Computed band gap and ionisation energy of films that contain hafnium

The table lists 11 films that contain hafnium together with their band gap and ionisation energy. All values were calculated with LDA in SIESTA. Before these calculations, each structure had been relaxed with PBE.

| crystal | crystal structure | film | band gap (eV) | ionisation energy (eV) |
|---|---|---|---|---|
| HfWO4(100) | Pmn2_1 | 6.1 Å | 0.2 | 3.9 |
| HfC(110) | zinc blende | 7.1 Å | 0.3 | 3.3 |
| CaHfPN(11-20) | R3m | 7.0 Å | 0.8 | 3.8 |
| HfSiC2(11-20) | P6_3mc | 6.6 Å | 0.8 | 3.8 |
| MgHf2IN3(110) | P4/mmm | 4.5 Å | 0.9 | 4.8 |
| HfCdO3(001) | C2/m | 7.1 Å | 2.7 | 6.6 |
| HfAl2PbO6(11-20) | P-3m1 | 3.5 Å | 2.7 | 5.6 |
| HfGeO4(001) | I4_1/a | 5.3 Å | 3.1 | 7.6 |
| ZrHfO4(110) | I4_1/a | 7.2 Å | 3.5 | 6.2 |
| HfO2(100) | Pca2_1 | 10.6 Å | 3.9 | 7.3 |
| HfSiO4(110) | I4_1/amd | 7.0 Å | 4.0 | 8.1 |

Sorting the rows by band gap reveals a pattern. Crystals whose band gap is larger tend to have an ionisation energy that is higher, though not in every case. CaHfPN(11-20) and HfWO4(100) go against this tendency. CaHfPN(11-20) has the larger band gap of the two (0.8 eV and 0.2 eV), but its ionisation energy of 3.8 eV is lower than that of HfWO4(100), which is 3.9 eV. Of the crystals in the table, 7 contain oxygen. These have a mean band gap of 2.9 eV. The other crystals have a mean of 0.7 eV. For the band gap, the two ends of the range are HfSiO4(110) and HfWO4(100). HfSiO4(110) sits at the top with 4.0 eV, and HfWO4(100) sits at the bottom with 0.2 eV.